Below are 10 point defects in crystals that contain aluminium. For each, outward shift of the neighbours and maximum shift of a host atom were computed with PET-OMAD-S in UPET.

```
crystal,crystal structure,defect,mean outward shift of neighbours (Å),max. shift of a host atom (Å)
Al2GaSb3,P3m1,"Sb vacancy (next to 4 Al), cell of 23 atoms",-0.28,0.633
Li2LaAl,Heusler,"La-on-Al antisite, cell of 32 atoms",0.20,0.479
Al2Mo,P4/mmm,"Al-on-Mo antisite, cell of 36 atoms",0.03,0.129
Al4CuRu,I422,"Ru-on-Cu antisite, cell of 24 atoms",0.00,0.094
AlAg,Pm,"Ag vacancy (site 4 of 4), cell of 31 atoms",-0.05,0.093
AlGaAu,I-4m2,"Ga-on-Au antisite, +4.5% biaxial strain in the (001) plane, cell of 24 atoms",0.03,0.066
HfAl3,I4/mmm,"Al-on-Hf antisite, cell of 32 atoms",-0.02,0.065
AlGa3P2N2,P3m1,"Al-on-Ga antisite (site 1 of 3), +2.4% biaxial strain in the (0001) plane, cell of 32 atoms",-0.05,0.056
MgAlB4,Immm,"Mg vacancy, cell of 23 atoms",-0.02,0.055
Al3Ag,Cu3Au type,"Ag vacancy, cell of 31 atoms",-0.05,0.052
```

Maximum shift of a host atom and outward shift of the neighbours show no clear relation in this table. No crystal in the table exceeds the La-on-Al antisite in Li2LaAl in outward shift of the neighbours, at 0.20 Å. None falls below the Sb vacancy in Al2GaSb3, at -0.28 Å. The crystals that contain gallium, 3 of them, have a mean outward shift of the neighbours of -0.10 Å. For those that do not, it is 0.01 Å.